The table lists the band gap, shear modulus, transverse speed of sound and elastic constant C12 of 13 crystals that contain tin, calculated with r2SCAN in the unnamed code.

\begin{tabular}{lrrrr}
\hline
crystal & band gap (eV) & shear modulus (GPa) & transverse speed of sound (km/s) & C12 (GPa) \\
\hline
SnO2 (I-42d) & 2.96 & 5.84 & 1.251 & 1 \\
SrSn2PbO6 (P4/mmm) & 2.24 & 97.12 & 3.541 & 97 \\
BaSnO3 (cubic perovskite) & 1.56 & 102.71 & 3.787 & 91 \\
CdSnO3 (R3c) & 1.50 & 79.53 & 3.260 & 152 \\
MgSn3C4N8 (R-3m) & 0.87 & 24.49 & 2.534 & 42 \\
SnSO (P2\_13) & 0.56 & 21.45 & 1.908 & 101 \\
MgSn2Sb2 (R-3m) & 0.00 & 25.20 & 2.067 & 29 \\
Sn4S5 (I4/m) & 0.00 & 22.03 & 2.145 & 27 \\
Ir3Sn2S2 (R-3m) & 0.00 & 66.60 & 2.406 & 99 \\
Th5Sn3 (P6\_3/mcm) & 0.00 & 37.93 & 1.943 & 66 \\
FeRu2Sn (Heusler) & 0.00 & 100.99 & 3.090 & 168 \\
Ca6SiSnN2 (Fm-3m) & 0.00 & 39.69 & 3.608 & 39 \\
LiCo2Sn (Heusler) & 0.00 & 78.72 & 3.143 & 105 \\
\hline
\end{tabular}

Broadly, a higher shear modulus goes with a higher transverse speed of sound in this set. Despite a shear modulus of 100.99 GPa, higher than the 39.69 GPa of Ca6SiSnN2, FeRu2Sn has a transverse speed of sound of 3.090 km/s, which is lower than the 3.608 km/s of Ca6SiSnN2. The highest shear modulus in the table belongs to BaSnO3 (102.71 GPa), the lowest to SnO2 (5.84 GPa).